This table gives calculated effective hole mass and band gap for 12 crystals of three elements. The calculations used PBE+U and were run in SIESTA 5.4.2. The geometries come from an earlier relaxation with PBE. Unlike the other columns, the mean atomic mass is derived from the formula rather than from the calculations.

| crystal | structure | mean atomic mass (u) | hole mass (mₑ) | band gap (eV) |
|---|---|---|---|---|
| ZrGeO4 | Pmn2_1 | 38 | 1.827 | 1.59 |
| MgTiO3 | R3c | 24 | 1.908 | 3.73 |
| MgTiO3 | C2/m | 24 | 2.886 | 3.78 |
| HfTi3O8 | Cmmm | 38 | 2.266 | 2.22 |
| TiZnO3 | Pna2_1 | 32 | 2.401 | 3.20 |
| TiWO5 | Cc | 45 | 3.334 | 2.05 |
| TiSiO4 | Fmmm | 23 | 1.528 | 3.62 |
| YFeO3 | R-3c | 39 | 0.987 | 2.43 |
| GeSnO4 | Pmn2_1 | 43 | 1.540 | 0.43 |
| SiGeO4 | Pmn2_1 | 27 | 1.311 | 2.34 |
| TiGeO4 | Pmn2_1 | 31 | 1.651 | 1.75 |
| GeSnO3 | Amm2 | 48 | 1.971 | 0.83 |

A trend linking the effective hole mass to the mean atomic mass cannot be discerned among these values.